Calculated Debye temperature and mean nearest-neighbour distance of crystals of space group R-3

Using SevenNet, the Debye temperature and mean nearest-neighbour distance of 16 crystals of space group R-3 were calculated with SevenNet-l3i5. The results are set out in the table below. These calculations cannot tell us whether every crystal listed can be made in practice, and several exist only on paper.

```
crystal	elastic Debye temperature (K)	mean nearest-neighbour distance (Å)
Li2TaNbSe6	245.6	2.6033
AlGaS3	355.2	2.3962
La2HfPbO6	303.1	2.2018
Sr2LaTaO6	362.3	2.1572
Sc2SnPbO6	414.4	2.1151
Lu3GaO6	391.7	2.0785
Na2TaSbO6	505.0	2.0724
HfMnO3	374.5	2.0664
InSbF6	150.2	2.0564
La2ScAlO6	508.1	2.0478
Y2ScAlO6	545.8	2.0082
ZnIn2GeO6	436.2	1.9911
Mg6WTeO12	517.7	1.9730
Ti2MnCdO6	455.3	1.9515
Li2NbAsO6	732.4	1.9037
ScAl3O6	824.4	1.8983
```

- There is a tendency for Debye temperature and mean nearest-neighbour distance to run in opposite directions: a higher Debye temperature generally comes with a smaller mean nearest-neighbour distance.
- Compare Sr2LaTaO6 with InSbF6. The Debye temperature of Sr2LaTaO6 is 362.3 K, that of InSbF6 150.2 K, and yet the mean nearest-neighbour distance of Sr2LaTaO6 (2.1572 Å) is larger than that of InSbF6 (2.0564 Å).
- Y2ScAlO6 and Ti2MnCdO6 also run against the tendency. Although the Debye temperature of Y2ScAlO6 is higher (545.8 K, compared with 455.3 K for Ti2MnCdO6), its mean nearest-neighbour distance is larger, at 2.0082 Å as opposed to 1.9515 Å.
- The largest mean nearest-neighbour distance in the table belongs to Li2TaNbSe6, at 2.6033 Å, and the smallest to ScAl3O6, at 1.8983 Å.